The following table contains calculated formation energy, mean nearest-neighbour distance and density for 12 crystals of space group Imma. The calculations were done with PBE in CP2K.

```
crystal    formation energy (eV/atom)  mean nearest-neighbour distance (Å)  density (g/cm³)
YAlIr                         -0.8390                                2.793             9.23
TaW                           -0.0982                                2.765            17.86
TiTaMo                        -0.0459                                2.742            10.56
ZrVMn                         -0.1570                                2.649             7.12
ZrHfS4                        -1.6201                                2.556             4.69
Si5Sn2                         0.1264                                2.450             3.77
BaZrPb2O7                     -1.7951                                2.231             7.44
LaYZr2O7                      -3.4756                                2.154             5.64
BaZrSn2O7                     -2.1579                                2.145             6.18
BaZrGe2O7                     -2.1601                                2.021             5.94
BaZrSi2O7                     -2.6017                                1.927             5.38
VO2                           -2.3664                                1.806             2.84
```

In this set, the formation energy is highest for Si5Sn2 and lowest for LaYZr2O7. There is a general tendency for the formation energy to be higher when the mean nearest-neighbour distance is larger. This does not hold for YAlIr and Si5Sn2. Although the mean nearest-neighbour distance of YAlIr is larger (2.793 Å compared with 2.450 Å), its formation energy of -0.8390 eV/atom is lower than the 0.1264 eV/atom of Si5Sn2.

Calculations of this kind cannot tell whether every crystal listed here can be synthesised, and some are known only as computed structures.